# Maximum shift of a host atom and outward shift of the neighbours in a set of point defects in crystals that contain selenium

The table lists the maximum shift of a host atom and outward shift of the neighbours of 10 point defects in crystals that contain selenium. All values were calculated with PBE+D3(BJ) in VASP.

| crystal | crystal structure | defect | max. shift of a host atom (Å) | mean outward shift of neighbours (Å) |
|---|---|---|---|---|
| In4Te2SeS | P3m1 | In vacancy (site 1 of 4), cell of 31 atoms | 1.240 | 0.249 |
| BiSbTe2Se | Cm | Sb vacancy (next to 4 Se and 2 Te), cell of 29 atoms | 0.890 | 0.159 |
| Sn3Se4S2 | P3m1 | S vacancy (site 1 of 2), cell of 35 atoms | 0.682 | 0.037 |
| ZrSnSe4 | P-3m1 | Se vacancy (site 1 of 4), cell of 35 atoms | 0.567 | 0.058 |
| TiSnSe2S2 | P3m1 | Se vacancy (site 1 of 2), cell of 23 atoms | 0.244 | 0.238 |
| NbWSe2S2 | P3m1 | Nb vacancy, cell of 23 atoms | 0.136 | 0.020 |
| Sb2Te2Se | R-3m | Sb vacancy, +2% biaxial strain in the (0001) plane, cell of 34 atoms | 0.105 | 0.030 |
| Bi2Sb2Te3Se3 | R3m | Sb-on-Bi antisite (next to 3 Se and 3 Te), cell of 30 atoms | 0.073 | -0.052 |
| In4Se3S | P3m1 | S-on-Se antisite (site 1 of 3), cell of 32 atoms | 0.034 | -0.034 |
| ZrSnSeS3 | P3m1 | S-on-Se antisite, cell of 24 atoms | 0.026 | -0.025 |

Crystals with a larger outward shift of the neighbours mostly have a larger maximum shift of a host atom as well. The Se vacancy in TiSnSe2S2 and the S vacancy in Sn3Se4S2 form an exception. The Se vacancy in TiSnSe2S2 has the larger outward shift of the neighbours of the two, with 0.238 Å against 0.037 Å. Its maximum shift of a host atom, however, is smaller, with 0.244 Å against 0.682 Å.

The tendency also fails for the S-on-Se antisite in ZrSnSeS3 and the Sb-on-Bi antisite in Bi2Sb2Te3Se3. Here the S-on-Se antisite in ZrSnSeS3 has a larger outward shift of the neighbours (-0.025 Å versus -0.052 Å). Its maximum shift of a host atom, however, is smaller (0.026 Å versus 0.073 Å). The outward shift of the neighbours ranges from -0.052 Å for the Sb-on-Bi antisite in Bi2Sb2Te3Se3 to 0.249 Å for the In vacancy in In4Te2SeS.